For 11 crystals that contain magnesium, we calculated the density, formation energy and band gap with PBE as implemented in VASP 6.6.1.

| crystal | structure | density (g/cm³) | formation energy (eV/atom) | band gap (eV) |
|---|---|---|---|---|
| Mg3Zn2O5 | I4/mmm | 4.8 | -2.15 | 2.017 |
| Mg3ZnCd2Se3S3 | Cm | 3.8 | -0.98 | 1.643 |
| Mg7GeN6 | Ibam | 3.2 | -0.62 | 1.440 |
| Mg3ZnHg2Te6 | P3m1 | 5.2 | -0.55 | 0.443 |
| MgSn3Pb2S6 | P4/mmm | 5.5 | -0.58 | 0.000 |
| Li3Mg2In2Ni | P-4m2 | 4.3 | -0.24 | 0.000 |
| Mg2InN | Cmcm | 4.2 | -0.45 | 0.000 |
| MgAg | C2/m | 5.8 | -0.21 | 0.000 |
| Li2MgGe2Pb | R3m | 4.8 | -0.17 | 0.000 |
| MgZn3S4 | Pm-3m | 4.3 | -0.72 | 0.000 |
| MgAl2 | Cmmm | 2.4 | 0.00 | 0.000 |

The highest formation energy in the table belongs to MgAl2, at 0.00 eV/atom, and the lowest formation energy to Mg3Zn2O5, at -2.15 eV/atom. Crystals with a higher formation energy tend to have a smaller band gap. The tendency does not hold for Mg3ZnHg2Te6 and MgZn3S4. Although Mg3ZnHg2Te6 has a higher formation energy, -0.55 eV/atom compared with -0.72 eV/atom, its band gap of 0.443 eV is larger than the 0.000 eV of MgZn3S4. As is usual for PBE, the calculated band gaps tend to be smaller than measured ones.